**The lattice parameter c and elastic constant C33 of crystals of space group P4/nmm that contain phosphorus**

The table below lists the lattice parameter c and elastic constant C33 of 6 crystals of space group P4/nmm that contain phosphorus. All values were calculated with PBE using VASP 6.6.1.

| crystal | c (Å) | C33 (GPa) |
|---|---|---|
| BaZnPF | 9.519 | 80 |
| LaZnPO | 8.954 | 99 |
| ZrCoP2 | 8.912 | 265 |
| ZrIrP2 | 8.857 | 254 |
| BeInP | 8.417 | 72 |
| LiBeP | 5.994 | 114 |

Within this set of crystals, the lattice parameter c shows no evident dependence on the elastic constant C33. The values of the elastic constant C33 extend from 72 GPa, obtained for BeInP, up to 265 GPa, obtained for ZrCoP2.